Maximum atomic spin moment and gap between filled and empty levels for a set of point defects in crystals that contain sulfur

We calculated the maximum atomic spin moment and gap between filled and empty levels for 13 point defects in crystals that contain sulfur and collected the results in the table below. The method was HSEsol, and the program was VASP. Before these calculations, the crystal structures had been relaxed with PBEsol.

| crystal | crystal structure | defect | max. spin moment of an atom (μB) | gap between filled and empty levels (eV) |
|---|---|---|---|---|
| NaCrS2 | R-3m | Cl-doped, −3% biaxial strain in the (0001) plane, cell of 28 atoms | 3.270 | 0.000 |
| ZnCdSeS | P3m1 | Cd-on-S antisite, cell of 36 atoms | 0.193 | 0.000 |
| ZnIn2S4 | I4_1/amd | Li-doped, cell of 28 atoms | 0.092 | 0.000 |
| KNiPS4 | P4_2/mnm | Ba-doped, cell of 28 atoms | 0.474 | 0.000 |
| MgZn2S3 | P3m1 | Zn vacancy (site 2 of 2), cell of 23 atoms | 0.328 | 0.084 |
| Ge2SeS | – | In-doped, sheet, cell of 32 atoms | 0.260 | 0.154 |
| Li3BiS3 | R3c | 25% Pb | 0.192 | 0.427 |
| Zn3Al2S6 | R3 | In-doped, cell of 33 atoms | 0.293 | 0.483 |
| W2Se3S | – | 25% As, sheet | 0.155 | 0.512 |
| Rb2GeS3 | C2/m | 16.7% Br | 0.250 | 0.919 |
| Sn2SeS3 | Imm2 | Fe-doped, cell of 24 atoms | 2.436 | 0.923 |
| Pt3Se5S | – | P-doped, sheet, cell of 36 atoms | 0.225 | 0.957 |
| LiAlS2 | P3m1 | Al vacancy, cell of 35 atoms | 0.349 | 1.413 |

The largest maximum atomic spin moment in the table belonged to Cl-doped NaCrS2, with 3.270 μB, and the smallest to Li-doped ZnIn2S4, with 0.092 μB. We also compared the gap between filled and empty levels with the maximum atomic spin moment, but in this table the two showed no clear relation. Two crystals with nearly equal gap between filled and empty levels were Rb2GeS3 with 16.7% Br and Fe-doped Sn2SeS3 (0.919 eV and 0.923 eV). Even so, the maximum atomic spin moment of Rb2GeS3 with 16.7% Br was 0.250 μB and that of Fe-doped Sn2SeS3 was 2.436 μB.